Data set: band gap, mean nearest-neighbour distance and lattice parameter c of crystals of space group P2/c that contain oxygen

CP2K was used with PBE to calculate the band gap, mean nearest-neighbour distance and lattice parameter c of the 7 crystals of space group P2/c that contain oxygen tabulated below. Please note that the mean atomic mass is fixed by the formula alone and is not one of the calculated quantities.

| crystal | band gap (eV) | mean atomic mass (u) | mean nearest-neighbour distance (Å) | c (Å) |
|---|---|---|---|---|
| TiWO4 | 0.00 | 49 | 1.944 | 4.88 |
| NbGeO4 | 0.00 | 38 | 1.948 | 5.03 |
| NbSnO4 | 0.00 | 46 | 1.992 | 5.29 |
| GeSnO4 | 1.00 | 43 | 1.936 | 5.08 |
| WGeO4 | 2.36 | 53 | 1.864 | 5.00 |
| ScNbO4 | 3.40 | 34 | 1.956 | 5.13 |
| LaTaO4 | 3.99 | 64 | 2.006 | 5.50 |

In most cases, the entries with a larger mean nearest-neighbour distance are also those with a larger lattice parameter c. TiWO4 and GeSnO4 go against this tendency. The mean nearest-neighbour distance of TiWO4 is larger (1.944 Å compared with 1.936 Å), but its lattice parameter c, at 4.88 Å, is smaller than the 5.08 Å of GeSnO4. Across the set, mean nearest-neighbour distance ranges from 1.864 Å for WGeO4 to 2.006 Å for LaTaO4.